## Films that contain niobium, computed density of states near the Fermi level, work function and mean nearest-neighbour distance

For 6 films that contain niobium, density of states near the Fermi level, work function and mean nearest-neighbour distance were computed. The method was WC, and the program was SIESTA 5.4.2. The table shows the results.

| crystal | crystal structure | film | DOS within 0.2 eV of the Fermi level (states/eV per atom) | work function (eV) | mean nearest-neighbour distance (Å) |
|---|---|---|---|---|---|
| NbW(100) | Cmmm | 11.2 Å | 1.2 | 3.29 | 2.7078 |
| NbMo(100) | – | 8 Å, Mo at the surface | 1.1 | 3.35 | 2.6726 |
| Nb3Si3SnAs2(100) | – | 10 Å, Sn at the surface | 0.5 | 4.22 | 2.5937 |
| Nb3GaSi3As2(100) | – | 10 Å, Ga at the surface | 0.8 | 4.24 | 2.5816 |
| Nb3Si3GeAs2(100) | – | 10 Å, Ge at the surface | 0.5 | 4.33 | 2.5768 |
| NbSiAs(100) | – | 10 Å, As at the surface | 0.5 | 4.39 | 2.5785 |

The work function is largest for NbSiAs(100) (4.39 eV) and smallest for NbW(100) (3.29 eV). Where the mean nearest-neighbour distance is larger, the work function is mostly smaller. NbSiAs(100) and Nb3Si3GeAs2(100) break the trend. The mean nearest-neighbour distance is larger for NbSiAs(100) (2.5785 Å) than for Nb3Si3GeAs2(100) (2.5768 Å). The work function is larger for NbSiAs(100) (4.39 eV) than for Nb3Si3GeAs2(100) (4.33 eV).